### Band gaps of crystals of three elements

We calculated the band gaps of 14 crystals of three elements with r2SCAN+D3(BJ). The runs were done in VASP. The table shows the results. The crystal structures were relaxed beforehand with a different method, r2SCAN. The mean atomic mass comes from the formula, not from the calculations.

| crystal | structure | mean atomic mass (u) | band gap (eV) |
|---|---|---|---|
| Na5In3O4 | Pmm2 | 43.6 | 0.00 |
| Al3Sb2P | Imm2 | 59.2 | 1.16 |
| InAlN2 | Pmc2_1 | 42.5 | 1.80 |
| AlIn4Sb5 | Cm | 109.5 | 0.31 |
| MgZnO2 | P3m1 | 30.4 | 2.31 |
| CuAg5Sn2 | Pmm2 | 105.0 | 0.00 |
| NaBiS2 | R-3m | 74.0 | 1.82 |
| Na4SnO3 | Cc | 32.3 | 2.13 |
| InBAs2 | R3m | 68.9 | 0.00 |
| Mg3Cu3Bi4 | P-43m | 109.9 | 0.00 |
| K5NaS3 | P-62m | 35.0 | 1.89 |
| In2SbAs | R3m | 106.6 | 0.00 |
| K2SnBr6 | Fm-3m | 75.1 | 1.61 |
| GePb2C | R3m | 124.8 | 0.00 |

The mean atomic mass and the band gap tend to move in opposite directions. A higher mean atomic mass mostly goes with a smaller band gap. One exception is K2SnBr6. It has a higher mean atomic mass than Na5In3O4 (75.1 u against 43.6 u), but a larger band gap (1.61 eV against 0.00 eV).